# Worked example: mean nearest-neighbour distance and minimum direct gap of crystals of two elements

In this example, 10 crystals of two elements are compared. Their mean nearest-neighbour distance and minimum direct gap were calculated with PBEsol+D3(BJ), using GPAW. The column of mean atomic mass was not produced by the calculations. It is simply worked out from the formula.

```
crystal            mean nearest-neighbour distance (Å)  mean atomic mass (u)  minimum direct gap (eV)
CaTe (rock salt)                                 3.098                  83.8                      2.4
GaS (R-3m)                                       2.336                  50.9                      1.5
CdF2 (fluorite)                                  2.316                  50.1                      3.4
ZnS (P6_3mc)                                     2.297                  48.7                      2.2
ZnO (P4_2/mnm)                                   1.927                  40.7                      0.7
Al2S3 (R3)                                       2.208                  30.0                      2.0
MgS (zinc blende)                                2.424                  28.2                      3.5
MgF2 (rutile)                                    1.972                  20.8                      7.0
MgO (rock salt)                                  2.090                  20.2                      4.9
BeO (P4_2/mnm)                                   1.619                  12.5                      7.1
```

The mean nearest-neighbour distance ranges from 1.619 Å for BeO to 3.098 Å for CaTe. When the crystals are compared in pairs, the one with the larger mean nearest-neighbour distance usually also has the higher mean atomic mass. The trend does not hold everywhere. Compared with ZnS, MgS has a larger mean nearest-neighbour distance (2.424 Å against 2.297 Å), but its mean atomic mass is lower (28.2 u against 48.7 u). A second case of this kind is given by MgO and ZnO. The mean nearest-neighbour distance is 2.090 Å for MgO and 1.927 Å for ZnO, so it is larger for MgO. The mean atomic mass, however, is 20.2 u for MgO and 40.7 u for ZnO, which means that it is lower for MgO.